**Computed maximum zone-centre phonon frequency without LO shift and mean nearest-neighbour distance across crystals of two elements**

For 6 crystals of two elements, the maximum zone-centre phonon frequency without LO shift and mean nearest-neighbour distance were calculated with PET-OMat-S, using UPET 0.3.1, and the results are collected in the table. Mean atomic masses were worked out from the formulas and do not depend on the method of calculation.

```
crystal         max. phonon at Γ, no LO shift (cm⁻¹)  mean atomic mass (u)  mean nearest-neighbour distance (Å)
Si5C (I-4m2)                                   593.4                 25.41                               2.1752
MgZn (Fd-3m)                                   258.4                 44.84                               2.8605
TiCu (WC type)                                 247.3                 55.71                               2.7078
TiRu (P4/nmm)                                  281.7                 74.47                               2.5511
WMo6 (C2/m)                                    245.8                108.51                               2.7369
SiPb11 (P1)                                    110.3                192.27                               3.2744
```

The highest maximum zone-centre phonon frequency without LO shift in this set belongs to Si5C (593.4 cm⁻¹) and the lowest to SiPb11 (110.3 cm⁻¹). In most pairs of crystals, the one with the higher maximum zone-centre phonon frequency without LO shift has the lower mean atomic mass. The tendency does not hold for TiRu compared with MgZn. With 281.7 cm⁻¹ its maximum zone-centre phonon frequency without LO shift is higher than the 258.4 cm⁻¹ of MgZn, while its mean atomic mass of 74.47 u is higher than 44.84 u.